The following data cover 9 crystals that contain tungsten. For each crystal they give the transverse speed of sound and Young's modulus, calculated with MACE-MPA-0 in MACE.

| crystal | transverse speed of sound (km/s) | Young's modulus (GPa) |
|---|---|---|
| Nb4WC2N3 (P-6m2) | 4.072 | 414.38 |
| TaAl6W (C2/m) | 3.789 | 261.45 |
| MnWAsP (P3m1) | 3.145 | 250.19 |
| WMo (Cmme) | 3.045 | 359.80 |
| TiNiWMo (F-43m) | 2.396 | 172.01 |
| TiTaWN3 (P-6) | 2.346 | 181.52 |
| Ta2CuW (P4/mmm) | 2.228 | 207.85 |
| TiWSi2 (P-6m2) | 2.165 | 104.91 |
| Zr2TaAlW4 (P4/mmm) | 1.772 | 116.32 |

Crystals with a higher transverse speed of sound tend to have a higher Young's modulus. The trend does not hold for TiNiWMo relative to Ta2CuW. The transverse speed of sound is higher for TiNiWMo (2.396 km/s) than for Ta2CuW (2.228 km/s). The Young's modulus of TiNiWMo (172.01 GPa) is nonetheless lower than that of Ta2CuW (207.85 GPa). A mean Young's modulus of 152.81 GPa is found for the 3 crystals that contain titanium. The other crystals give a mean of 268.33 GPa. At 414.38 GPa, the Young's modulus of Nb4WC2N3 is the highest in the set. At 104.91 GPa, that of TiWSi2 is the lowest.